Grüneisen parameter and Debye temperature in crystals of space group I-4 that contain selenium

The table below lists the Grüneisen parameter and Debye temperature of 15 crystals of space group I-4 that contain selenium, all of which I calculated with PBEsol in VASP.

<table>
<tr><th>crystal</th><th>Grüneisen parameter at 300 K</th><th>elastic Debye temperature (K)</th></tr>
<tr><td>AlGaCu2Se4</td><td>0.9</td><td>287.94</td></tr>
<tr><td>GaInCu2Se4</td><td>0.9</td><td>250.48</td></tr>
<tr><td>ZnGa2Se4</td><td>0.7</td><td>258.01</td></tr>
<tr><td>Ga2CdSe4</td><td>0.6</td><td>220.27</td></tr>
<tr><td>ZnAlGaSe4</td><td>0.6</td><td>266.48</td></tr>
<tr><td>AlInCdSe4</td><td>0.6</td><td>210.53</td></tr>
<tr><td>Al2CdSe4</td><td>0.6</td><td>237.97</td></tr>
<tr><td>ZnIn2Se4</td><td>0.6</td><td>206.62</td></tr>
<tr><td>In2CdSe4</td><td>0.6</td><td>182.10</td></tr>
<tr><td>AlPSe4</td><td>0.6</td><td>207.16</td></tr>
<tr><td>In2HgSe4</td><td>0.6</td><td>169.51</td></tr>
<tr><td>BPSe4</td><td>0.5</td><td>249.79</td></tr>
<tr><td>ZrSnSe4</td><td>0.5</td><td>122.69</td></tr>
<tr><td>Sc2CdSe4</td><td>0.4</td><td>149.07</td></tr>
<tr><td>GeSnSe4</td><td>0.4</td><td>147.99</td></tr>
</table>

On the whole, the Debye temperature is higher where the Grüneisen parameter is larger. Compare ZnIn2Se4 and BPSe4. Although the Grüneisen parameter of ZnIn2Se4 (0.6) is larger than that of BPSe4 (0.5), the Debye temperature of ZnIn2Se4 (206.62 K) is lower than that of BPSe4 (249.79 K). I find the highest Debye temperature for AlGaCu2Se4 and the lowest for ZrSnSe4, at 287.94 K and 122.69 K respectively. In the series Al2CdSe4 237.97 K, Ga2CdSe4 220.27 K, In2CdSe4 182.10 K a single element is replaced by the next one down its group each time, and each replacement lowers the Debye temperature. Among the crystals that contain gallium, 5 in all, the Debye temperature averages 256.64 K. The remaining crystals average 188.34 K.